Calculations with PBE in CP2K 2026.2 yield the formation energy and minimum direct gap of 10 crystals of space group P4/mmm that contain oxygen, which the table collects.

\begin{tabular}{lrr}
\hline
crystal & formation energy (eV/atom) & minimum direct gap (eV) \\
\hline
Rb6IClO2 & -1.26 & 0.412 \\
Na6IClO2 & -1.39 & 2.005 \\
LaGa2BiO6 & -1.87 & 2.626 \\
NbBrO2 & -1.98 & 1.502 \\
ZrAl2PbO6 & -2.49 & 2.640 \\
Mg2TaAlO6 & -2.56 & 2.616 \\
LaAl2BiO6 & -2.56 & 3.044 \\
Ba2Ti3PbO9 & -2.82 & 1.891 \\
La2ScGaO6 & -2.93 & 2.763 \\
CsLaHf2O6 & -3.23 & 3.450 \\
\hline
\end{tabular}

On the whole, a higher formation energy goes with a smaller minimum direct gap. The tendency does not hold for LaGa2BiO6 and Ba2Ti3PbO9. Although LaGa2BiO6 has a higher formation energy (-1.87 eV/atom, compared with -2.82 eV/atom), its minimum direct gap is larger: 2.626 eV against 1.891 eV. Of the crystals in the table, CsLaHf2O6 has the largest minimum direct gap, 3.450 eV, and Rb6IClO2 the smallest minimum direct gap, 0.412 eV.